Below are 16 crystals of space group Pnma. For each one, UPET calculations at the PET-OMat-S level give the transverse speed of sound, density and formation energy shown.

| crystal | transverse speed of sound (km/s) | density (g/cm³) | formation energy (eV/atom) |
|---|---|---|---|
| CoReP | 3.334 | 12.83 | -0.36 |
| NiReP | 2.868 | 12.61 | -0.26 |
| HfTaSi | 2.693 | 12.10 | -0.68 |
| ThNi | 1.411 | 11.25 | -0.43 |
| NiGe | 2.521 | 7.99 | -0.29 |
| NiAgP | 1.401 | 7.77 | -0.13 |
| MnCoB | 4.497 | 7.60 | -0.34 |
| ThP2 | 2.882 | 7.49 | -1.11 |
| AgBiS | 1.007 | 6.65 | -0.07 |
| ZnBiS | 1.212 | 6.12 | -0.23 |
| Al2Ru | 3.667 | 6.07 | -0.61 |
| NiSi | 3.243 | 5.94 | -0.48 |
| CuPSe | 2.379 | 4.85 | -0.14 |
| ZnSbS | 1.561 | 4.63 | -0.27 |
| LiNiP | 3.561 | 4.30 | -0.69 |
| ZnAsS | 2.141 | 4.20 | -0.30 |

- The transverse speed of sound ranges from 1.007 km/s for AgBiS up to 4.497 km/s for MnCoB.
- As the formation energy rises, the transverse speed of sound tends to fall.
- Compare NiReP and ThNi: the formation energy is -0.26 eV/atom for NiReP and -0.43 eV/atom for ThNi, while the transverse speed of sound is 2.868 km/s and 1.411 km/s. So NiReP has the higher formation energy but a higher transverse speed of sound.
- The series ZnAsS 2.141 km/s, ZnSbS 1.561 km/s, ZnBiS 1.212 km/s replaces one element by the next one down its group. The transverse speed of sound drops at each step.
- If you average the transverse speed of sound over the 4 crystals that contain sulfur, you get 1.480 km/s. For the remaining crystals you get 2.871 km/s.